Using PBEsol as implemented in the unnamed code, the phonon-limited resistivity at 300 K and volume per atom were computed for 11 crystals of four elements. The table summarizes these values.

```
crystal            resistivity from phonons at 300 K (μΩ cm)  volume per atom (Å³)
ZrNb2WN4 (P3m1)                                         75.3                  10.6
TaNbVC2 (R3m)                                           16.1                  11.7
HfTiCN (P4mm)                                           20.3                  10.8
ZrHfNb2N4 (P3m1)                                        53.4                  11.0
HfTiWSi6 (P2)                                           16.7                  14.2
NbVCN (R3m)                                             51.8                   9.8
TaWMoN3 (P3m1)                                          52.6                  10.2
InNiAuSn (P3m1)                                          8.3                  19.2
TiTa3Al2C2 (P3m1)                                       20.5                  14.0
ZrTaCN (R3m)                                            15.9                  11.4
ZrTaNb2N4 (P-6m2)                                       24.1                  10.7
```

Of all the entries, InNiAuSn shows the lowest phonon-limited resistivity at 300 K and ZrNb2WN4 the highest, with values of 8.3 μΩ cm and 75.3 μΩ cm respectively. As a rule, though not without exceptions, the crystals whose phonon-limited resistivity at 300 K is higher are those whose volume per atom is smaller. The comparison of ZrNb2WN4 with NbVCN runs against this pattern. Although ZrNb2WN4 has a higher phonon-limited resistivity at 300 K (75.3 μΩ cm versus 51.8 μΩ cm), its volume per atom of 10.6 Å³ is larger than that of NbVCN (9.8 Å³). Likewise, ZrHfNb2N4 has a higher phonon-limited resistivity at 300 K than ZrTaNb2N4 (53.4 μΩ cm and 24.1 μΩ cm, respectively), and yet its volume per atom is larger, with 11.0 Å³ compared with 10.7 Å³. If the table is divided into the 7 crystals that contain nitrogen and the others, the mean phonon-limited resistivity at 300 K of the two groups is 41.9 μΩ cm and 15.4 μΩ cm respectively.